# Computed band gap, electron affinity and ionisation energy for films with (010) faces

For 12 films with (010) faces, band gap, electron affinity and ionisation energy were calculated with PBEsol, using VASP 6.6.1. The results are tabulated below. The crystal structures used here had been relaxed with PBE.

| crystal | crystal structure | film | band gap (eV) | electron affinity (eV) | ionisation energy (eV) |
|---|---|---|---|---|---|
| TiO2(010) | Pnma | 3.8 Å | 3.512 | 4.3 | 7.8 |
| YTaO4(010) | P2/c | 5.5 Å | 4.606 | 3.1 | 7.7 |
| ZnWO4(010) | P2/c | 5.8 Å | 3.274 | 4.1 | 7.4 |
| Al2AsP(010) | Cm | 4.0 Å | 2.039 | 3.8 | 5.8 |
| MgSiP2(010) | Pna2_1 | 8.1 Å | 1.550 | 4.1 | 5.6 |
| Ga4Se5S(010) | – | 12 Å, S at the surface | 1.226 | 4.3 | 5.5 |
| Al4SbAsP2(010) | Cm | 10.1 Å | 0.648 | 4.6 | 5.3 |
| ZnCdHgTe3(010) | Cm | 9.2 Å | 1.081 | 4.1 | 5.2 |
| Ge2TeS(010) | Cm | 6.0 Å | 0.792 | 4.3 | 5.1 |
| SiGe(010) | Imm2 | 5.9 Å, H-capped | 1.474 | 3.2 | 4.7 |
| Na2S(010) | Pnma | 10.8 Å | 1.791 | 2.3 | 4.1 |
| Sc3Al2N5(010) | Immm | 8.9 Å | 0.641 | 3.3 | 4.0 |

The table shows a tendency for ionisation energy to follow band gap. Crystals with a larger band gap mostly have a higher ionisation energy. An exception: Na2S(010) has a larger band gap than Al4SbAsP2(010) (1.791 eV, 0.648 eV), while its ionisation energy of 4.1 eV is lower than the 5.3 eV of Al4SbAsP2(010). Comparing SiGe(010) with ZnCdHgTe3(010) gives a further exception. With 1.474 eV, the band gap of SiGe(010) is larger than the 1.081 eV of ZnCdHgTe3(010), but the ionisation energy of SiGe(010) is lower: 4.7 eV versus 5.2 eV.